# Calculated lattice parameter c and mean nearest-neighbour distance of crystals of space group P4 that contain oxygen

Listed below are the lattice parameter c and mean nearest-neighbour distance of 6 crystals of space group P4 that contain oxygen, as calculated with PBEsol using the unnamed plane-wave code.

| crystal | c (Å) | mean nearest-neighbour distance (Å) |
|---|---|---|
| CrWMoTeO12 | 7.698 | 1.8113 |
| Cr2WTeO12 | 7.712 | 1.7654 |
| WMo2TeO12 | 7.698 | 1.8523 |
| MoSe3O12 | 9.128 | 1.7084 |
| W3MoO12 | 7.922 | 1.8181 |
| WMo3O12 | 8.047 | 1.8053 |

The mean nearest-neighbour distances and lattice parameters c in the table are broadly anticorrelated: crystals with a larger mean nearest-neighbour distance mostly show a smaller lattice parameter c. One deviation from the trend is found when W3MoO12 is compared with CrWMoTeO12: with a larger mean nearest-neighbour distance (1.8181 Å against 1.8113 Å), W3MoO12 nevertheless has a lattice parameter c that is larger (7.922 Å against 7.698 Å). The mean nearest-neighbour distance ranges from 1.7084 Å for MoSe3O12 to 1.8523 Å for WMo2TeO12.

It should be kept in mind that these calculations give no indication of whether all of the crystals can be prepared. Some of them exist only on paper.